To get a feel for how such data can be read, we start from a table of 10 crystals that contain sulfur. Their band gaps were calculated with MGGAC in VASP 6.6.1. The structures used here were not relaxed with the same method but had been relaxed beforehand with PBEsol. The mean atomic mass is listed only for comparison, since it can be found from the formula without any calculation.

```json
[
  {"crystal": "InTlAu2S4", "structure": "P222_1", "mean atomic mass (u)": 105, "band gap (eV)": 0.2},
  {"crystal": "GaInAu2S4", "structure": "P222_1", "mean atomic mass (u)": 88, "band gap (eV)": 0.5},
  {"crystal": "ScInAu2S4", "structure": "P222_1", "mean atomic mass (u)": 85, "band gap (eV)": 1.5},
  {"crystal": "AlInAu2S4", "structure": "P222_1", "mean atomic mass (u)": 83, "band gap (eV)": 1.3},
  {"crystal": "Pr2SO2", "structure": "P-3m1", "mean atomic mass (u)": 69, "band gap (eV)": 0.5},
  {"crystal": "CuInS2", "structure": "I-42d", "mean atomic mass (u)": 61, "band gap (eV)": 0.7},
  {"crystal": "BaTiS4", "structure": "C2/c", "mean atomic mass (u)": 52, "band gap (eV)": 1.8},
  {"crystal": "AlInS2", "structure": "C2/c", "mean atomic mass (u)": 51, "band gap (eV)": 0.5},
  {"crystal": "Ti2NiS4", "structure": "C2/m", "mean atomic mass (u)": 40, "band gap (eV)": 0.0},
  {"crystal": "Al2NiS4", "structure": "C2/m", "mean atomic mass (u)": 34, "band gap (eV)": 1.9}
]
```

For these crystals, the mean atomic mass varies without any clear link to the band gap. Of all the crystals listed, Al2NiS4 has the largest band gap (1.9 eV) and Ti2NiS4 the smallest (0.0 eV).